Sheets that contain selenium and their ionisation energy, electron affinity and band gap

Calculations with the unnamed plane-wave code at the r2SCAN+rVV10 level furnish the ionisation energy, electron affinity and band gap of the 8 sheets that contain selenium collected in the following table. The geometries used here are those obtained from an earlier relaxation with PBE+D3(BJ).

| crystal | form | ionisation energy (eV) | electron affinity (eV) | band gap (eV) |
|---|---|---|---|---|
| Re3Se4Cl | 2 layers | 6.57 | 5.31 | 1.26 |
| InSe | single layer | 6.31 | 4.27 | 2.04 |
| Hf4Se3S5 | 3 layers | 6.22 | 5.20 | 1.02 |
| Ga3SeS2 | 2 layers | 6.02 | 3.82 | 2.20 |
| Zr3HfSe8 | 3 layers | 5.83 | 5.30 | 0.53 |
| BiSbTe2Se | single layer | 5.45 | 4.33 | 1.12 |
| Ga3Te2Se | single layer | 5.36 | 3.48 | 1.88 |
| Sb2Se3 | single layer | 5.36 | 4.32 | 1.04 |

Taken as a whole, the table shows the electron affinity decreasing as the band gap increases, albeit not in every case. The tendency does not hold for Re3Se4Cl and Hf4Se3S5. Although the band gap of Re3Se4Cl is larger (1.26 eV as against 1.02 eV), its electron affinity of 5.31 eV is larger than the 5.20 eV of Hf4Se3S5. The band gap ranges from 0.53 eV for Zr3HfSe8 to 2.20 eV for Ga3SeS2.